For 13 crystals that contain silicon, elastic constant C33, estimated Vickers hardness and elastic constant C12 were calculated with MACE at the MACE-MPA-0 level, and the results are collected below. Only the mean atomic mass does not come from the calculations, since it follows directly from the formula.

| crystal | structure | C33 (GPa) | mean atomic mass (u) | estimated Vickers hardness (GPa) | C12 (GPa) |
|---|---|---|---|---|---|
| Si2GeSn | P-4m2 | 102 | 61.9 | 4.5 | 40.4 |
| Si3GeSn2 | I-4m2 | 99 | 65.7 | 4.2 | 39.6 |
| Si2Sn | I-4m2 | 105 | 58.3 | 4.5 | 41.4 |
| Si9Sn | R3m | 160 | 37.1 | 6.0 | 50.5 |
| Si3Ge3N8 | R3 | 428 | 29.6 | 17.8 | 136.5 |
| SiGeSn2 | P-4m2 | 83 | 84.5 | 3.6 | 38.2 |
| Si2Ge | I-4m2 | 119 | 42.9 | 6.8 | 29.4 |
| Si2Ge3Sn | I-4m2 | 86 | 65.5 | 4.3 | 35.7 |
| Si3GeC2 | I-4m2 | 226 | 30.2 | 9.9 | 69.6 |
| Si4GeSn | P3m1 | 142 | 50.6 | 5.3 | 48.7 |
| Si4GeC5 | I-4 | 326 | 24.5 | 22.7 | 102.0 |
| Si2GeC | I-42d | 141 | 35.2 | 5.9 | 102.8 |
| Si4Ge7Sn3 | R3m | 111 | 69.8 | 4.2 | 44.6 |

Looking across the table, elastic constant C33 tends to fall as mean atomic mass rises, although the trend is not strict. For Si4Ge7Sn3 and Si2GeSn, things go the other way: Si4Ge7Sn3 leads in mean atomic mass with 69.8 u against 61.9 u, but its elastic constant C33 is higher, at 111 GPa compared with 102 GPa. Of the crystals listed, 8 contain tin. Their mean elastic constant C33 is 111 GPa, while the remaining ones average 248 GPa. For elastic constant C33, the range runs from 83 GPa for SiGeSn2 up to 428 GPa for Si3Ge3N8.